For 11 crystals of two elements, the volume per atom and density given here were calculated with HSE03, using VASP. The mean atomic mass follows from the formula, so it is not a calculated result.

| crystal | structure | mean atomic mass (u) | volume per atom (Å³) | density (g/cm³) |
|---|---|---|---|---|
| HfC | rock salt | 95 | 12.39 | 12.77 |
| NaF | rock salt | 21 | 12.49 | 2.79 |
| CaO | rock salt | 28 | 13.89 | 3.35 |
| SiO2 | I-42d | 20 | 14.96 | 2.22 |
| HgS | WC type | 116 | 20.27 | 9.53 |
| GaP | zinc blende | 50 | 20.52 | 4.07 |
| MgS | wurtzite | 28 | 22.67 | 2.06 |
| GaAs | zinc blende | 72 | 23.07 | 5.21 |
| EuS | rock salt | 92 | 26.55 | 5.75 |
| InAs | zinc blende | 95 | 28.66 | 5.50 |
| K2S | antifluorite | 37 | 33.96 | 1.80 |

The volume per atom is largest for K2S and smallest for HfC, with values of 33.96 Å³ and 12.39 Å³. No clear connection between the volume per atom and the mean atomic mass can be seen among these crystals. Among the 4 crystals that contain sulfur, the volume per atom averages 25.86 Å³, while the others average 18.00 Å³. Although their volumes per atom are close (20.27 Å³ for HgS, 20.52 Å³ for GaP), the mean atomic masses of HgS and GaP differ clearly: 116 u against 50 u.